Computed work function and density of states near the Fermi level across films that contain carbon

We calculate work function and density of states near the Fermi level for 7 films that contain carbon with PBEsol, using VASP, and list them below. All structures were relaxed with PBE before these calculations.

```
crystal          crystal structure                    film  work function (eV)  DOS within 0.2 eV of the Fermi level (states/eV per atom)
Si3Ge4Sn2C(010)               Imm2                   7.9 Å               4.732                                                        0.4
LuNi2B2C(100)               I4/mmm                   6.9 Å               4.353                                                        0.5
Ti4C3N(11-20)                 R-3m                   7.6 Å               3.939                                                        0.3
Nb2CN(11-20)                  R-3m                   9.5 Å               3.763                                                        0.5
LaNiC2(010)                      –   9 Å, C at the surface               3.451                                                        0.5
Nb3CN2(010)                   Immm                   6.6 Å               3.378                                                        0.6
Ta4Nb2C3(10-10)                  –  8 Å, Nb at the surface               3.325                                                        0.8
```

The density of states near the Fermi level is highest for Ta4Nb2C3(10-10), at 0.8 states/eV per atom, and lowest for Ti4C3N(11-20), at 0.3 states/eV per atom. Across the table, work functions and densities of states near the Fermi level mostly move in opposite directions. Exceptions exist, among them Si3Ge4Sn2C(010) and Ti4C3N(11-20). The work function of Si3Ge4Sn2C(010) is larger (4.732 eV versus 3.939 eV), while its density of states near the Fermi level is higher (0.4 states/eV per atom versus 0.3 states/eV per atom). The crystals Nb3CN2(010) and Ta4Nb2C3(10-10) have nearly the same work function, 3.378 eV and 3.325 eV, but clearly different densities of states near the Fermi level, 0.6 states/eV per atom and 0.8 states/eV per atom. Averaged over the 3 crystals that contain niobium, the density of states near the Fermi level is 0.6 states/eV per atom. The others average 0.4 states/eV per atom.